Listed here are 14 aluminium-doped crystals with their substitution energy, change in volume per atom and distance to the site's neighbours. I obtained every value from PET-OMAD-S calculations run in UPET.

```
crystal      crystal structure                                                             defect  substitution energy (eV)  change in volume (%)  mean distance to neighbours (Å)
LaHg                    P4/mmm  Al-doped, +3% biaxial strain in the (001) plane, cell of 32 atoms                     0.524                -0.598                           3.5147
Nb5Si3                P6_3/mcm                                         Al-doped, cell of 32 atoms                     1.276                 0.557                           2.7746
VZn3                Cu3Au type                                         Al-doped, cell of 32 atoms                    -0.488                 0.285                           2.6698
PdSi                      Pnma                                         Al-doped, cell of 32 atoms                    -0.551                 0.222                           2.5998
Ni6Pt2Si3Ge                 Pm                                         Al-doped, cell of 24 atoms                    -0.386                -0.658                           2.5589
Si5Sn3                      P1                                         Al-doped, cell of 32 atoms                    -0.319                 0.402                           2.5501
Si4Ge5Sn                   R3m                                         Al-doped, cell of 30 atoms                     0.130                 0.639                           2.4674
GaInAsP                    R3m                                         Al-doped, cell of 28 atoms                    -0.339                -0.007                           2.4490
Ge                    P6_3/mmc                                         Al-doped, cell of 32 atoms                     0.232                 0.289                           2.4383
In4AsP3                    R3m                                         Al-doped, cell of 32 atoms                    -0.562                -1.360                           2.4184
HgS                zinc blende                                         Al-doped, cell of 32 atoms                    -2.140                -1.325                           2.2949
Cu2ZnSnS4                I-42m                                         Al-doped, cell of 32 atoms                    -1.672                -1.865                           2.2763
ScN                  rock salt                                         Al-doped, cell of 32 atoms                     2.271                -1.472                           2.1734
PbO2                      Pnma                                         Al-doped, cell of 24 atoms                    -3.080                -2.836                           2.1029
```

As a rule, a larger change in volume per atom goes with a larger distance to the site's neighbours in this table, with some exceptions. Al-doped Si4Ge5Sn goes against this. Its change in volume per atom is larger than that of Al-doped LaHg (0.639 % against -0.598 %), yet its distance to the site's neighbours is smaller (2.4674 Å against 3.5147 Å). Another case I noted: the change in volume per atom of Al-doped Ge is larger than that of Al-doped Ni6Pt2Si3Ge (0.289 % and -0.658 %), while its distance to the site's neighbours, at 2.4383 Å, is smaller than the 2.5589 Å I obtained for Al-doped Ni6Pt2Si3Ge. Al-doped Si4Ge5Sn has the largest change in volume per atom in the table, at 0.639 %, and Al-doped PbO2 the smallest, at -2.836 %. Mean change in volume per atom: 0.232 % for the 5 crystals that contain silicon, -0.988 % for the rest.